Below are the maximum shift of a host atom, outward shift of the neighbours and defect formation energy of 8 point defects in crystals that contain nitrogen, all computed with PET-OMat-S using UPET 0.3.1.

```
crystal     crystal structure                                                                 defect  max. shift of a host atom (Å)  mean outward shift of neighbours (Å)  defect formation energy (eV)
Ta6CN2                   P312                        C-on-N antisite (site 1 of 2), cell of 27 atoms                          0.016                                  0.00                           1.0
Sc5InN6                  Cmmm                              N vacancy (site 4 of 4), cell of 23 atoms                          0.217                                  0.00                           1.9
ZrNbN2                  P-6m2                                    Zr-on-Nb antisite, cell of 36 atoms                          0.033                                  0.03                          -1.4
GaAlN2                  P-4m2                                    Ga-on-Al antisite, cell of 32 atoms                          0.056                                  0.06                           1.9
Al2GaIn3N6               P3m1                      Ga-on-Al antisite (site 2 of 2), cell of 36 atoms                          0.068                                  0.06                           1.6
NaFeN                  Cmc2_1  Fe vacancy, −1% biaxial strain in the (10-10) plane, cell of 23 atoms                          0.393                                  0.11                           1.2
Sc5GaN6                  C2/m                             Sc vacancy (site 1 of 3), cell of 35 atoms                          0.178                                  0.12                           9.0
Li3N                   P6/mmm                                            N vacancy, cell of 31 atoms                          0.971                                  0.16                           0.9
```

A larger maximum shift of a host atom tends to go with a larger outward shift of the neighbours. The N vacancy in Sc5InN6 goes against this: its maximum shift of a host atom is larger than that of the Ga-on-Al antisite in GaAlN2 (0.217 Å against 0.056 Å), yet its outward shift of the neighbours is smaller (0.00 Å against 0.06 Å). Defect energies are for neutral defects, with atoms exchanged with the pure elements.